Volume per atom and band gap for a set of crystals of space group Cmmm that contain oxygen

For 6 crystals of space group Cmmm that contain oxygen we calculated the volume per atom and band gap with r2SCAN, running GPAW 26.7.0, and the results are summarised below.

| crystal | volume per atom (Å³) | band gap (eV) |
|---|---|---|
| Si3SnO8 | 8.841 | 4.4 |
| SrZr2PbO6 | 14.006 | 3.5 |
| LaTaO4 | 14.813 | 2.8 |
| ScTaN2O | 16.256 | 1.9 |
| TaNbO4 | 11.730 | 0.0 |
| RuSiO4 | 9.123 | 0.0 |

Across these crystals, the band gap shows no clear trend with the volume per atom.